**Calculated mean nearest-neighbour distance and band gap of films that contain gallium**

Calculated values of mean nearest-neighbour distance and band gap are reported here for 8 films that contain gallium. They were obtained with GPAW 26.7.0 at the PBE level.

| crystal | crystal structure | film | mean nearest-neighbour distance (Å) | band gap (eV) |
|---|---|---|---|---|
| BaGaCu2(11-20) | R-3m | 6.5 Å | 2.678 | 0.0 |
| MnGa(101) | P4/mmm | 13.1 Å | 2.634 | 0.0 |
| Nb3Ga2(100) | P4/mbm | 3.5 Å | 2.713 | 0.0 |
| Ga3SbAs2(11-20) | P3m1 | 6.3 Å | 2.522 | 0.3 |
| GaTlTeSe(100) | P4/mbm | 8.5 Å | 2.717 | 0.8 |
| Ga3In2As5(100) | Imm2 | 4.2 Å | 2.485 | 1.5 |
| Al2Ga3As5(11-20) | R3m | 4.1 Å | 2.430 | 1.7 |
| Ga2S3(010) | Cc | 6.6 Å | 2.283 | 2.0 |

GaTlTeSe(100) shows the largest mean nearest-neighbour distance of all entries, 2.717 Å. At the other end of the range lies Ga2S3(010), with 2.283 Å. The band gap and the mean nearest-neighbour distance are inversely correlated in this set: a larger band gap is mostly accompanied by a smaller mean nearest-neighbour distance. GaTlTeSe(100) and MnGa(101) provide a counterexample. The band gap of GaTlTeSe(100) is larger (0.8 eV against 0.0 eV), but the mean nearest-neighbour distance of GaTlTeSe(100) is larger (2.717 Å against 2.634 Å).